## Densities of states near the Fermi level of crystals of space group R3m

Using CP2K with PBE, we computed the densities of states near the Fermi level of 13 crystals of space group R3m. The table gives the values. Before these calculations, all structures had already been relaxed with PBEsol. The mean atomic mass was not a result of the calculations. It follows from the formula.

| crystal | mean atomic mass (u) | DOS within 0.2 eV of the Fermi level (states/eV per atom) |
|---|---|---|
| TiAl2Cu | 41.3 | 0.570 |
| TaGe2Sb | 112.0 | 0.543 |
| Al2Cd4AgIr | 100.5 | 0.373 |
| BaNb3O6 | 51.2 | 0.329 |
| WMoB4 | 53.8 | 0.306 |
| GePb2C | 124.8 | 0.238 |
| HfTi3WC5 | 56.6 | 0.231 |
| Al2CuAg2 | 66.7 | 0.228 |
| Cd5Te2Se2S | 100.7 | 0.220 |
| In4BSb2P3 | 80.7 | 0.158 |
| Al2In3Sb4N | 89.9 | 0.110 |
| Si7C | 26.1 | 0.070 |
| Si7Sn3 | 55.3 | 0.039 |

Sorting the crystals by mean atomic mass did not bring the density of states near the Fermi level into any clear order. The density of states near the Fermi level was highest for TiAl2Cu (0.570 states/eV per atom) and lowest for Si7Sn3 (0.039 states/eV per atom).